Using the unnamed code, we computed the density, mean nearest-neighbour distance and formation energy of 11 crystals of space group R3m at the r2SCAN level. The results are listed in the table. The mean atomic mass is included for reference and is fixed by the formula, independent of the calculations.

| crystal | density (g/cm³) | mean atomic mass (u) | mean nearest-neighbour distance (Å) | formation energy (eV/atom) |
|---|---|---|---|---|
| Na2V2S3O3 | 3.3 | 29.2 | 2.19 | -1.53 |
| Si3Sn | 3.6 | 50.7 | 2.42 | 0.14 |
| In4CdAs4O | 5.6 | 88.7 | 2.49 | -0.48 |
| AlB3As2P2 | 3.8 | 33.9 | 2.07 | -0.14 |
| Co3Ni3Ir | 11.3 | 77.9 | 2.47 | 0.06 |
| Li3TaSe3S | 3.3 | 58.8 | 2.40 | -1.23 |
| B4P3N | 3.0 | 18.8 | 1.82 | -0.32 |
| GePb2C | 8.2 | 124.8 | 2.43 | 0.96 |
| ZrAs | 6.7 | 83.1 | 2.70 | -1.30 |
| NiPtRu2Si8 | 6.4 | 56.7 | 2.39 | -0.35 |
| Cd3Hg2Te5 | 6.5 | 137.6 | 2.84 | -0.42 |

For the majority of entries, a crystal whose mean nearest-neighbour distance is larger than that of another also has a higher mean atomic mass. For ZrAs and GePb2C the trend is reversed: ZrAs has the larger mean nearest-neighbour distance of the two (2.70 Å against 2.43 Å), while its mean atomic mass is lower (83.1 u against 124.8 u).